Listed below are 9 elemental crystals with their Fermi velocity and density of states near the Fermi level. These are calculated values, obtained with PBEsol in FLEUR MaX-R8.1. The crystal structures had been relaxed beforehand with PBE.

```
crystal  structure  mean Fermi velocity (×10⁵ m/s)  DOS within 0.2 eV of the Fermi level (states/eV per atom)
Ag            Cmcm                            12.8                                                        0.3
Tl             hcp                            10.5                                                        0.5
Sn            Imma                            12.4                                                        0.5
Sn        I4_1/amd                            12.4                                                        0.5
Co             hcp                             3.4                                                        0.9
Pt             bcc                             6.6                                                        1.0
Co             fcc                             3.7                                                        1.2
Mo             fcc                             5.4                                                        1.3
Sc             fcc                             2.6                                                        2.0
```

The Fermi velocity is highest for Ag and lowest for Sc, at 12.8 ×10⁵ m/s and 2.6 ×10⁵ m/s. The density of states near the Fermi level and the Fermi velocity tend to move in opposite directions: crystals with a higher density of states near the Fermi level mostly show a lower Fermi velocity. An exception can be seen in Mo, whose density of states near the Fermi level (1.3 states/eV per atom) is higher than that of Co (hcp) (0.9 states/eV per atom), while its Fermi velocity (5.4 ×10⁵ m/s) is higher than that of Co (hcp) (3.4 ×10⁵ m/s).